### Calculated electron affinity, ionisation energy and minimum direct gap of films with (11-20) faces that contain phosphorus

The table below lists the electron affinity, ionisation energy and minimum direct gap of 11 films with (11-20) faces that contain phosphorus, all of which were calculated with PBE0@PBE in GPAW. The crystal structures used here had already been relaxed with r2SCAN before these calculations were carried out.

| crystal | crystal structure | film | electron affinity (eV) | ionisation energy (eV) | minimum direct gap (eV) |
|---|---|---|---|---|---|
| CaCd2P2(11-20) | P-3m1 | 4.3 Å | 2.96 | 5.4 | 2.433 |
| Al2InP3(11-20) | P3m1 | 4.0 Å | 3.05 | 6.7 | 3.740 |
| NaSnP(11-20) | P6_3mc | 5.9 Å | 2.71 | 4.8 | 2.170 |
| Al2SbP(11-20) | R3m | 16.6 Å | 3.70 | 5.4 | 2.182 |
| Ba2TlPCl2(11-20) | P-6m2 | 4.4 Å | 1.89 | 3.7 | 1.833 |
| In2AsP(11-20) | P3m1 | 8.4 Å | 3.46 | 5.9 | 2.488 |
| K4HgP2(11-20) | R-3m | 8.4 Å | 2.01 | 3.6 | 1.586 |
| Ca2PI(11-20) | R-3m | 17.2 Å | 1.66 | 4.7 | 3.006 |
| GaInP2(11-20) | R3m | 8.0 Å | 3.35 | 6.0 | 2.937 |
| Al4SbAs2P(11-20) | P3m1 | 6.1 Å | 3.90 | 5.9 | 2.047 |
| Al2InBP4(11-20) | P3m1 | 5.6 Å | 4.16 | 5.9 | 1.891 |

The two ends of the range of electron affinity are Al2InBP4(11-20), with the largest electron affinity of 4.16 eV, and Ca2PI(11-20), with the smallest electron affinity of 1.66 eV. The electron affinity and the ionisation energy appear to be linked, since a larger electron affinity generally comes with a higher ionisation energy in this set. Al2SbP(11-20) does not follow this trend, however: its electron affinity is larger than that of Al2InP3(11-20) (3.70 eV against 3.05 eV), yet its ionisation energy, 5.4 eV, is lower than the 6.7 eV of Al2InP3(11-20). The 4 crystals that contain aluminium have a mean electron affinity of 3.70 eV, compared with 2.58 eV for the rest.